# Films that contain oxygen, calculated ionisation energy, mean nearest-neighbour distance and band gap

The table lists 11 films that contain oxygen with their ionisation energy, mean nearest-neighbour distance and band gap, calculated with r2SCAN in VASP.

```
crystal         crystal structure    film  ionisation energy (eV)  mean nearest-neighbour distance (Å)  band gap (eV)
LuPO4(110)               I4_1/amd   9.6 Å                    7.83                                1.656            5.3
TiGeO4(010)                  Cmmm  13.0 Å                    8.11                                1.864            1.8
GeO2(001)                P4_12_12  10.8 Å                    8.34                                1.722            2.7
SnO2(110)                  rutile  10.1 Å                    7.56                                2.023            1.2
Mg4ZnO5(100)                 C2/m  17.2 Å                    4.44                                2.021            0.6
BaO2(001)                  I4/mmm  13.5 Å                    4.65                                1.886            2.8
TiO2(001)                    C2/m  18.8 Å                    7.22                                1.856            2.9
Sc2TaNbO8(001)               Immm   3.4 Å                    6.65                                2.011            2.6
ZrGeO4(100)                  Cmmm   9.8 Å                    7.89                                1.905            1.1
MgSiO3(11-20)                 R3c   7.3 Å                    6.92                                1.722            4.3
ZnSiO3(11-20)                 R3m   6.3 Å                    6.62                                1.730            3.4
```

The largest mean nearest-neighbour distance in the table is found for SnO2(110) (2.023 Å), the smallest for LuPO4(110) (1.656 Å). A larger band gap tends to go with a smaller mean nearest-neighbour distance, though not in every case. An exception is TiO2(001): its band gap is larger than that of GeO2(001) (2.9 eV against 2.7 eV), yet its mean nearest-neighbour distance is larger (1.856 Å against 1.722 Å).